## Data set: density and mean nearest-neighbour distance of crystals of space group P312

GPAW was used with PBE+D3(BJ) to calculate the density and mean nearest-neighbour distance of the 6 crystals of space group P312 tabulated below. Mean atomic masses are included for reference and are derived from the formulae, not from the calculations.

\begin{tabular}{lrrr}
\hline
crystal & mean atomic mass (u) & density (g/cm³) & mean nearest-neighbour distance (Å) \\
\hline
SiPbCl6 & 56 & 3.16 & 2.321 \\
BiSbI6 & 137 & 5.47 & 3.044 \\
CdGeI6 & 118 & 5.34 & 2.815 \\
SnPbCl6 & 67 & 3.58 & 2.525 \\
ZrHfCl6 & 60 & 4.21 & 2.510 \\
ZrHfTiSe6 & 88 & 6.36 & 2.597 \\
\hline
\end{tabular}

In this set, mean nearest-neighbour distance and mean atomic mass give one and the same ranking of the crystals. Of the crystals listed, SiPbCl6 has the smallest mean nearest-neighbour distance (2.321 Å) and BiSbI6 the largest (3.044 Å).